# Minimum direct gap, density and lattice parameter a of crystals of space group Pa-3

Values: minimum direct gap, density and lattice parameter a of 8 crystals of space group Pa-3, obtained from r2SCAN+D3(BJ) calculations run in VASP. The mean atomic mass follows directly from the formula.

<table>
<tr><th>crystal</th><th>minimum direct gap (eV)</th><th>density (g/cm³)</th><th>mean atomic mass (u)</th><th>a (Å)</th></tr>
<tr><td>AlSb</td><td>0.3</td><td>4.64</td><td>74.37</td><td>7.52</td></tr>
<tr><td>RuSe2</td><td>0.8</td><td>8.19</td><td>86.34</td><td>5.94</td></tr>
<tr><td>AlAs</td><td>0.8</td><td>4.07</td><td>50.95</td><td>6.93</td></tr>
<tr><td>RuS2</td><td>1.2</td><td>6.23</td><td>55.06</td><td>5.61</td></tr>
<tr><td>Te2C</td><td>1.5</td><td>4.11</td><td>89.07</td><td>7.56</td></tr>
<tr><td>AlP</td><td>1.5</td><td>2.59</td><td>28.98</td><td>6.67</td></tr>
<tr><td>MgSe2</td><td>2.1</td><td>4.58</td><td>60.75</td><td>6.42</td></tr>
<tr><td>N</td><td>7.8</td><td>1.18</td><td>14.01</td><td>5.41</td></tr>
</table>

Broadly, mean atomic mass and density rise together, so a higher mean atomic mass usually means a higher density. Te2C goes against this: its mean atomic mass is higher than that of RuS2 (89.07 u against 55.06 u), yet its density is lower (4.11 g/cm³ against 6.23 g/cm³). The lower density of Te2C comes from its larger volume per atom, 35.979 Å³ against 14.679 Å³ for RuS2. This outweighs its heavier atoms. Replacing one element by the next in its group raises the density each time: AlP 2.59 g/cm³, AlAs 4.07 g/cm³, AlSb 4.64 g/cm³. At the extremes of density stand RuSe2 with 8.19 g/cm³ and N with 1.18 g/cm³.